Table of density of states near the Fermi level and Fermi velocity for crystals that contain indium

The table lists the density of states near the Fermi level and Fermi velocity of 12 crystals that contain indium, calculated with r2SCAN+rVV10 in VASP. Before these calculations, the structures had been relaxed using PBEsol. No calculation is needed for the mean atomic mass, which is determined by the formula.

```
crystal    structure  mean atomic mass (u)  DOS within 0.2 eV of the Fermi level (states/eV per atom)  mean Fermi velocity (×10⁵ m/s)
InBSbN          Pmm2                    65                                                      0.224                           7.810
InCu2Ag        F-43m                    87                                                      0.254                          13.478
InCuO2          P4mm                    53                                                      0.275                           5.897
GaInAsN          R3m                    68                                                      0.308                           4.086
InAg            R-3m                   111                                                      0.311                          12.824
YbInAu2      Heusler                   170                                                      0.361                          10.339
In2AgAu         P3m1                   134                                                      0.371                           8.450
In3Ag         I4/mmm                   113                                                      0.397                          13.186
In2SbCl         R-3m                    97                                                      0.432                           5.400
LaInAu2      Heusler                   162                                                      0.442                           7.927
InNiCuSn       F-43m                    89                                                      0.483                           7.326
InPt3     Cu3Au type                   175                                                      0.708                           4.184
```

Where the density of states near the Fermi level is higher, the mean atomic mass is usually higher too, although the relation is not strict. The tendency does not hold for InNiCuSn and YbInAu2. Although InNiCuSn has a higher density of states near the Fermi level (0.483 states/eV per atom, against 0.361 states/eV per atom for YbInAu2), its mean atomic mass of 89 u is lower than the 170 u of YbInAu2. InPt3 has the highest density of states near the Fermi level in the table, at 0.708 states/eV per atom, while InBSbN has the lowest, at 0.224 states/eV per atom.